## Volume per atom and density of crystals with the rock-salt structure

For 7 crystals with the rock-salt structure, the volume per atom and density shown below come from calculations with B3LYP, run in VASP 6.6.1. Of all the numbers in the table, only the mean atomic mass is fixed by the formula instead of calculated.

```
crystal	volume per atom (Å³)	density (g/cm³)	mean atomic mass (u)
PtSe	19.18	11.9	137
HfB	14.34	11.0	95
PbSe	31.15	7.6	143
PbTe	36.95	7.5	167
ZrB	15.05	5.6	51
MnO	11.38	5.2	35
AlN	8.34	4.1	20
```

As a rule, volume per atom and mean atomic mass rise together in this table. Not every pair fits. With a volume per atom of 15.05 Å³, ZrB is ahead of HfB at 14.34 Å³, but its mean atomic mass of 51 u is lower than the 95 u of HfB. Looking at volume per atom alone, PbTe leads with 36.95 Å³, and AlN trails with 8.34 Å³.